Table of defect formation energy, gap between filled and empty levels and maximum shift of a host atom for point defects in crystals that contain zinc

The table below lists the defect formation energy, gap between filled and empty levels and maximum shift of a host atom of 9 point defects in crystals that contain zinc. All values were calculated with r2SCAN in the unnamed code.

| crystal | crystal structure | defect | defect formation energy (eV) | gap between filled and empty levels (eV) | max. shift of a host atom (Å) |
|---|---|---|---|---|---|
| ZnHg3Te2Se2 | Cm | Hg vacancy (next to 1 Se and 3 Te), cell of 31 atoms | 1.61 | 0.0 | 0.40 |
| MgZnO2 | C2/m | Zn vacancy (site 1 of 2), cell of 23 atoms | 4.97 | 0.0 | 0.13 |
| KLaZnH6 | P3m1 | H vacancy (site 2 of 2), cell of 53 atoms | 1.18 | 0.0 | 0.11 |
| Ba2ZnAsN | P2_1/m | As interstitial, cell of 31 atoms | 1.63 | 0.0 | 1.61 |
| Zn5CdTeSe5 | Cm | Se interstitial, cell of 37 atoms | 1.90 | 1.4 | 1.05 |
| Zn2CdHgS4 | Cm | S vacancy (next to 3 Cd and 1 Zn), +1% biaxial strain in the (10-10) plane, cell of 31 atoms | 2.76 | 1.5 | 0.50 |
| MgZnSn2O6 | R3 | O vacancy (site 1 of 2), cell of 39 atoms | 4.28 | 2.1 | 0.25 |
| Zn2SeS | P-4m2 | S-on-Se antisite, cell of 32 atoms | -0.31 | 2.2 | 0.09 |
| ZnS | zinc blende | S vacancy, cell of 31 atoms | 2.21 | 2.6 | 0.31 |

No crystal here exceeds the Zn vacancy in MgZnO2 in defect formation energy, which reaches 4.97 eV, and none falls below the S-on-Se antisite in Zn2SeS, which comes to -0.31 eV. In these data the defect formation energy does not follow the maximum shift of a host atom in any evident way. Splitting the table into the 3 crystals that contain selenium and the rest gives mean defect formation energy values of 1.07 eV and 2.84 eV.

The defect energies are given for neutral defects, with atoms exchanged with the pure elements.